This table collects calculated values for 11 crystals of space group R-3m that contain selenium. The properties shown are mean nearest-neighbour distance and band gap, and every value comes from r2SCAN+rVV10 calculations in the unnamed plane-wave code.

```
crystal,mean nearest-neighbour distance (Å),band gap (eV)
MgAl2Se4,2.39,1.74
Bi2TeSe2,2.94,0.96
MgGa2Se4,2.41,0.79
Pb5Te3Se2,3.16,0.77
Bi2Te2Se,3.05,0.51
Cd2SeS,2.75,0.22
Bi3Se4,2.90,0.00
Sn2TeSe,3.05,0.00
Cd2TeSe,2.89,0.00
SnPbSe2,3.02,0.00
Li2Pd3SeO8,1.90,0.00
```

For Bi2TeSe2 the mean nearest-neighbour distance is 2.94 Å, and for Bi3Se4 it is 2.90 Å, which is very close. The band gap of the two is not close at all: 0.96 eV compared with 0.00 eV. In this table, the mean nearest-neighbour distance and the band gap do not seem to be related in any clear way.